# Sheets that contain titanium: mean nearest-neighbour distance and density of states near the Fermi level

We calculate the mean nearest-neighbour distance and density of states near the Fermi level of 8 sheets that contain titanium. We use r2SCAN+rVV10 and run the calculations in the unnamed code. The table below shows the results.

| crystal | form | mean nearest-neighbour distance (Å) | DOS within 0.2 eV of the Fermi level (states/eV per atom) |
|---|---|---|---|
| TiVPbS6 | single layer | 2.361 | 0.3 |
| Ti2Te2C | 2 layers | 2.377 | 0.8 |
| TiPdMoS6 | 3 layers | 2.379 | 0.2 |
| TiVSnS6 | single layer | 2.396 | 0.5 |
| Ti2TaSe6 | single layer | 2.553 | 0.4 |
| TiNbSe | 2 layers | 2.654 | 0.6 |
| Zr2TiTe6 | single layer | 2.836 | 0.3 |
| ZrTiSnTe6 | single layer | 2.837 | 0.3 |

Compare the density of states near the Fermi level with the mean nearest-neighbour distance. No clear trend links them in this set. The density of states near the Fermi level of Ti2Te2C is 0.8 states/eV per atom. This is the highest value here. The lowest value belongs to TiPdMoS6, at 0.2 states/eV per atom.